Calculated maximum atomic spin moments of crystals that contain platinum

We calculated the maximum atomic spin moments for 12 crystals that contain platinum with PBE in GPAW, and the results are listed below. The crystal structures themselves come from an earlier relaxation with PBEsol, a separate method. The mean atomic mass only depends on which atoms are in the formula, so it is not part of the calculated results.

\begin{tabular}{lrrr}
\hline
crystal & structure & mean atomic mass (u) & max. spin moment of an atom (μB) \\
\hline
CePtSn & Pnma & 151 & 0.33 \\
MnAgPtPb & P-43m & 141 & 3.84 \\
CoPt & CsCl type & 127 & 1.89 \\
FeNiPt2 & Pmm2 & 126 & 2.96 \\
Fe2PdPt & Pmm2 & 103 & 2.95 \\
MnNiPt & P3m1 & 103 & 3.22 \\
CoPd4PtGe3 & Pm & 100 & 1.26 \\
Fe5Ni2Pt3 & P4/mmm & 98 & 2.78 \\
Co3Cu3Pt2 & P-4m2 & 95 & 1.78 \\
VPdPt2Si2Ge2 & Pm & 94 & 0.89 \\
Fe5Co2NiPt2 & P2/m & 85 & 2.71 \\
FeNi6Pt & Fm-3m & 75 & 2.95 \\
\hline
\end{tabular}

The maximum atomic spin moment runs from 0.33 μB for CePtSn up to 3.84 μB for MnAgPtPb. In this table, the maximum atomic spin moment and the mean atomic mass are not related in any clear way.

FeNiPt2 and FeNi6Pt have nearly the same maximum atomic spin moment (2.96 μB and 2.95 μB), but clearly different values of the mean atomic mass: 126 u and 75 u. On average, the maximum atomic spin moment is 2.92 μB for the 5 crystals that contain nickel and 1.85 μB for the remaining ones.